**Band gap and mean nearest-neighbour distance of crystals that contain magnesium, calculated values**

This brief covers 11 crystals that contain magnesium. Their band gap and mean nearest-neighbour distance, as listed in the table, were calculated with PBE+U in the unnamed plane-wave code.

| crystal | structure | band gap (eV) | mean nearest-neighbour distance (Å) |
|---|---|---|---|
| TmMg3 | Cu3Au type | 0.00 | 3.36 |
| CaLaMg4 | F-43m | 0.00 | 3.27 |
| CaYMg4 | F-43m | 0.00 | 3.22 |
| Mg3Sc | Cu3Au type | 0.00 | 3.19 |
| Mg3Al | Cu3Au type | 0.00 | 3.10 |
| Mg7ZnSe8 | Cmmm | 0.97 | 2.73 |
| MgO | rock salt | 4.45 | 2.13 |
| Mg7ZnO8 | Cmmm | 3.83 | 2.12 |
| Mg2ZrTiO6 | I4/m | 2.51 | 2.03 |
| MgTa2O6 | Amm2 | 3.70 | 1.88 |
| MgTaVO6 | Amm2 | 2.28 | 1.81 |

Mean nearest-neighbour distance and band gap broadly run against each other in this set, with a larger mean nearest-neighbour distance usually matched by a smaller band gap. The tendency does not hold for MgO compared with MgTaVO6. Although the mean nearest-neighbour distance of MgO is larger, 2.13 Å as opposed to 1.81 Å, its band gap of 4.45 eV is larger than the 2.28 eV of MgTaVO6.